For 13 films with (11-20) faces, the table gives the surface energy and mean nearest-neighbour distance that MACE-MPA-0+D3(BJ) calculations in MACE 0.3.16 yield.

```
crystal             crystal structure   film  surface energy (J/m²)  mean nearest-neighbour distance (Å)
InN(11-20)                   wurtzite  5.4 Å                    1.7                                 2.12
Al2CS(11-20)                     P3m1  6.9 Å                    1.4                                 2.00
LaGaO3(11-20)                    R-3c  5.5 Å                    1.2                                 2.01
LaYO3(11-20)                     P3m1  3.8 Å                    1.2                                 2.20
MgS2(11-20)                      R-3m  5.9 Å                    0.9                                 2.23
ZnCdO2(11-20)                    P3m1  3.4 Å                    0.8                                 1.96
In3AsP2(11-20)                   P3m1  6.2 Å                    0.7                                 2.54
AlInAs2(11-20)                   P3m1  6.2 Å                    0.7                                 2.49
MnCdSe2(11-20)                    R3m  6.4 Å                    0.6                                 2.52
ZnS(11-20)                        R3m  3.8 Å                    0.6                                 2.27
GaInS3(11-20)                     R3c  6.4 Å                    0.5                                 2.32
Zn3Cd2Se2S3(11-20)                R3m  4.0 Å                    0.4                                 2.34
CdHgSeS(11-20)                   P3m1  4.3 Å                    0.3                                 2.53
```

The mean nearest-neighbour distance and the surface energy tend to move in opposite directions: a larger mean nearest-neighbour distance usually comes with a lower surface energy. In3AsP2(11-20) runs against this tendency: its mean nearest-neighbour distance is larger than that of Zn3Cd2Se2S3(11-20) (2.54 Å against 2.34 Å), yet its surface energy is higher (0.7 J/m² against 0.4 J/m²). The lowest surface energy belongs to CdHgSeS(11-20) (0.3 J/m²), the highest surface energy to InN(11-20) (1.7 J/m²).